What follows is a table of maximum atomic spin moment and longitudinal speed of sound for 9 crystals that contain cobalt, computed with GPAW at the r2SCAN level. The mean atomic mass is included for reference and comes from the formula, not from the calculations.

```
crystal	structure	mean atomic mass (u)	max. spin moment of an atom (μB)	longitudinal speed of sound (km/s)
FeCo	CsCl type	57.39	3.087	6.545
MnGaCo2	Heusler	60.63	2.910	6.131
MnCo2Ge	Heusler	61.36	3.151	6.380
Hf2CoPd	Heusler	130.58	1.472	4.203
CoH	rock salt	29.97	1.553	6.924
CoGe	CsCl type	65.78	0.995	5.126
CoPt3	Cu3Au type	161.04	2.222	4.488
MnCo2Si	Heusler	50.22	3.080	7.339
GaCo	CsCl type	64.33	0.469	6.006
```

Among the crystals listed, the highest longitudinal speed of sound belongs to MnCo2Si (7.339 km/s) and the lowest longitudinal speed of sound to Hf2CoPd (4.203 km/s). Looking at the longitudinal speed of sound and the mean atomic mass side by side, one tends to fall as the other rises: a higher longitudinal speed of sound mostly comes with a lower mean atomic mass. Set against MnGaCo2, MnCo2Ge breaks the pattern: with 6.380 km/s its longitudinal speed of sound is higher than the 6.131 km/s of MnGaCo2, but with 61.36 u its mean atomic mass is higher than the 60.63 u of MnGaCo2. The 3 crystals that contain manganese have a mean longitudinal speed of sound of 6.617 km/s, compared with 5.549 km/s for the rest.